Calculated band gap, surface energy and density of states near the Fermi level for films with (11-20) faces

For 12 films with (11-20) faces, band gap, surface energy and density of states near the Fermi level as calculated with r2SCAN using GPAW 26.7.0.

```
crystal         crystal structure    film  band gap (eV)  surface energy (J/m²)  DOS within 0.2 eV of the Fermi level (states/eV per atom)
ZrTi2(11-20)                P-6m2   9.4 Å          0.000                    2.0                                                      1.508
Y2C(11-20)                   R-3m   5.3 Å          0.000                    1.5                                                      0.928
NbVC(11-20)                  P3m1   6.0 Å          0.000                    3.3                                                      0.855
HfBe2(11-20)               P6/mmm  11.3 Å          0.000                    2.7                                                      0.819
Ag2O(11-20)             CdI2 type   7.7 Å          0.000                    1.1                                                      0.799
ZrVC2(11-20)                 R-3m   9.3 Å          0.000                    2.9                                                      0.453
Ge3Sn2C(11-20)               P3m1   5.9 Å          0.000                    0.6                                                      0.443
SrAlGe(11-20)               P-6m2  10.7 Å          0.000                    0.8                                                      0.401
YB2(11-20)                 P6/mmm  11.5 Å          0.000                    2.1                                                      0.358
TaB2(11-20)                P6/mmm   4.6 Å          0.000                    2.6                                                      0.332
Si3Ge4C(11-20)               P3m1   5.6 Å          0.000                    0.7                                                      0.224
AlB2(11-20)                P6/mmm   6.0 Å          0.000                    2.2                                                      0.224
```

Here, knowing surface energy says little about density of states near the Fermi level. Mean surface energy: 0.7 J/m² for the 3 crystals that contain germanium, 2.3 J/m² for the rest. Surface energy ranges from 0.6 J/m² for Ge3Sn2C(11-20) to 3.3 J/m² for NbVC(11-20).